# Table of elastic constant C12, formation energy and shear modulus for crystals of space group P-6m2

The following 14 crystals of space group P-6m2 were calculated with PET-OMat-S, using UPET 0.3.1. For each crystal the table shows the elastic constant C12, formation energy and shear modulus.

```
crystal      C12 (GPa)  formation energy (eV/atom)  shear modulus (GPa)
Rb4CuPBr3         11.2                      -1.191                    5
LaAlGa            36.4                      -0.604                   48
Na2Be3S4          39.2                      -0.961                   19
SrAlSn            52.7                      -0.404                   27
ScV2IN2           56.4                      -0.759                   75
Zr3Hf2Pb          74.4                      -0.028                   44
ZrTiCrC           92.3                      -0.169                   57
HfCo6Si3Ge3       99.0                      -0.465                  109
TaNbGaCo3        111.2                      -0.275                   85
Ti4SiGe          116.9                      -0.596                   74
Cr5W2N7          133.8                      -0.465                  161
Ni3Pd            151.6                       0.092                   63
NiRu2Mo          176.3                       0.096                  104
TaNb3N4          233.1                      -1.082                  177
```

Of all the crystals listed, TaNb3N4 has the highest elastic constant C12, at 233.1 GPa. The lowest value belongs to Rb4CuPBr3, at 11.2 GPa. The elastic constant C12 and the shear modulus tend to go together in this table: a higher elastic constant C12 usually comes with a higher shear modulus. Compare Ni3Pd with HfCo6Si3Ge3. Although Ni3Pd has the higher elastic constant C12 (151.6 GPa versus 99.0 GPa), its shear modulus of 63 GPa is lower than the 109 GPa of HfCo6Si3Ge3. Of the crystals in the table, 3 contain nitrogen. Their mean elastic constant C12 is 141.1 GPa, while the others average 87.4 GPa. Calculations of this kind do not tell us whether all of these crystals can actually be made, and some of them exist only on paper.